## Layer spacing and band gap of sheets that contain sulfur

The layer spacing and band gap of 9 sheets that contain sulfur were computed with PBE+D3(BJ) in VASP. The table collects the results.

| crystal | form | layer spacing (Å) | band gap (eV) |
|---|---|---|---|
| TaMoSe2S2 | 2 layers | 6.06 | 0.00 |
| LuNbS6 | 2 layers | 9.02 | 0.00 |
| ScSbTe2S | 3 layers | 9.67 | 0.00 |
| TiSeS | parallel, Se over Ti | 6.00 | 0.00 |
| ZrSeS | turned 180°, Se over S | 6.47 | 0.43 |
| In2S3 | 2 layers | 8.98 | 0.83 |
| AlInCdS4 | 2 layers | 12.47 | 0.84 |
| GaInS2 | turned 180°, S over a hollow | 7.88 | 1.42 |
| As2S3 | 2 layers | 4.83 | 1.95 |

The band gap of In2S3 (0.83 eV) is close to that of AlInCdS4 (0.84 eV). The layer spacing, however, is 8.98 Å for In2S3 and 12.47 Å for AlInCdS4. No clear relation between the band gap and the layer spacing is apparent in these data. For the 3 crystals that contain selenium, the mean band gap is 0.14 eV, against 0.84 eV for the rest.